### Computed defect formation energy and maximum shift of a host atom for a set of point defects in crystals that contain tellurium

Listed below are 10 point defects in crystals that contain tellurium with their defect formation energy and maximum shift of a host atom, as obtained from PBEsol calculations in CP2K 2026.2.

| crystal | crystal structure | defect | defect formation energy (eV) | max. shift of a host atom (Å) |
|---|---|---|---|---|
| TiSn3Te4S4 | R3m | S vacancy (next to 3 Sn), cell of 23 atoms | 1.1 | 0.4 |
| Cd3TeSeS | P3m1 | Te-on-S antisite, cell of 24 atoms | 0.3 | 0.3 |
| GeSn2Te2Se | P3m1 | Se interstitial, cell of 25 atoms | 1.7 | 0.9 |
| HfSnTe2S2 | Imma | S-on-Sn antisite, cell of 24 atoms | 1.9 | 0.4 |
| Ag4TeSe | Pc | Se-on-Te antisite, cell of 24 atoms | 0.0 | 0.2 |
| Ge2Sb2Te5 | Cm | Sb-on-Ge antisite (site 1 of 2), cell of 36 atoms | 0.0 | 0.2 |
| Ge4Te3S | Pm | Ge vacancy (next to 1 S and 5 Te), cell of 31 atoms | 0.7 | 0.3 |
| PbTe | rock salt | Te interstitial, cell of 33 atoms | 3.3 | 1.4 |
| Ge3TeSeS | P3m1 | Ge-on-S antisite, cell of 24 atoms | 1.4 | 0.1 |
| Ge3PbTe4 | Cm | Ge-on-Te antisite (site 3 of 3), cell of 24 atoms | 1.7 | 0.3 |

In general, a higher defect formation energy goes with a larger maximum shift of a host atom in this table, although the relation does not hold for every pair. An exception to this tendency is the Ge-on-S antisite in Ge3TeSeS: its defect formation energy is higher than that of the Te-on-S antisite in Cd3TeSeS (1.4 eV against 0.3 eV), yet its maximum shift of a host atom is smaller (0.1 Å against 0.3 Å).

Defects are modelled as neutral. The atoms added or removed are exchanged with the pure elements in the energies given.